The table holds calculated lattice parameter c and bulk modulus for 10 crystals of space group I4_1md that contain oxygen. The method was SevenNet-l3i5, and the program was SevenNet.

```
crystal  c (Å)  bulk modulus (GPa)
SiCO4    7.641              171.88
HfVO4    6.254              182.39
InIrO4   6.548              190.50
HfGeO4   6.197              198.94
HfTiO4   6.200              210.47
GaIrO4   6.136              212.67
HfNbO4   6.345              212.70
TiVO4    5.993              223.35
TiSiO4   5.762              232.46
AlIrO4   5.952              241.22
```

There is a trend. A higher bulk modulus tends to go with a smaller lattice parameter c. The trend fails for HfNbO4 and HfGeO4. Their bulk modulus values are 212.70 GPa and 198.94 GPa. Their lattice parameter c values are 6.345 Å and 6.197 Å. The lattice parameter c of HfNbO4 is larger, although its bulk modulus is higher. Split the table in two. The 3 crystals that contain titanium have a mean bulk modulus of 222.09 GPa. The rest have 201.47 GPa.